## Calculated entropy at 298 K and transverse speed of sound for crystals of the Cu3Au type that contain silver

The table lists the entropy at 298 K and transverse speed of sound of 6 crystals of the Cu3Au type that contain silver. All values were calculated with PBEsol in Quantum ESPRESSO.

| crystal | entropy at 298 K (J/(K·mol of atoms)) | transverse speed of sound (km/s) |
|---|---|---|
| AgMo3 | 32.41 | 3.0 |
| Ag3Pb | 50.18 | 1.3 |
| InAg3 | 44.71 | 1.6 |
| Al3Ag | 34.82 | 2.2 |
| Li3Ag | 29.48 | 1.9 |
| Ag3Au | 42.23 | 1.7 |

A tendency is seen between entropy at 298 K and transverse speed of sound. Where the entropy at 298 K is higher, the transverse speed of sound is mostly lower. One exception is AgMo3 compared with Li3Ag: AgMo3 has the higher entropy at 298 K of the two (32.41 J/(K·mol of atoms) against 29.48 J/(K·mol of atoms)), yet its transverse speed of sound is higher (3.0 km/s against 1.9 km/s). Of all entries, the entropy at 298 K of Ag3Pb is highest (50.18 J/(K·mol of atoms)). That of Li3Ag is lowest (29.48 J/(K·mol of atoms)).